### Calculated density of states near the Fermi level, density and volume per atom for crystals that contain silicon

What follows is a table of 11 crystals that contain silicon. For each, the density of states near the Fermi level, density and volume per atom come from calculations with PBE, carried out in GPAW.

| crystal | structure | DOS within 0.2 eV of the Fermi level (states/eV per atom) | density (g/cm³) | volume per atom (Å³) |
|---|---|---|---|---|
| Si3C | P-4m2 | 0.12 | 2.67 | 14.948 |
| Pt2Ir2SiGe3 | Pm | 0.16 | 13.28 | 15.951 |
| Pd5PtSi2Ge | Amm2 | 0.20 | 10.55 | 14.976 |
| Al2Si | I4/mmm | 0.41 | 2.88 | 15.792 |
| YRe2SiC | Cmcm | 0.45 | 10.64 | 15.653 |
| HfCo2PdSi4 | Pm | 0.45 | 7.64 | 14.001 |
| HfPtSi2 | Pmc2_1 | 0.49 | 10.70 | 16.677 |
| TaNbSiC | P4/mmm | 0.52 | 9.17 | 14.220 |
| SrTaSi2Sn2 | Amm2 | 0.54 | 6.65 | 23.402 |
| TaSi2 | fluorite | 0.76 | 7.07 | 18.568 |
| LaTaFe4Si4 | C2/m | 0.88 | 7.48 | 14.546 |

Among these crystals, no consistent link between the density and the density of states near the Fermi level stands out. Of the crystals in the table, 3 contain platinum. Their mean density is 11.51 g/cm³, against 6.78 g/cm³ for the others.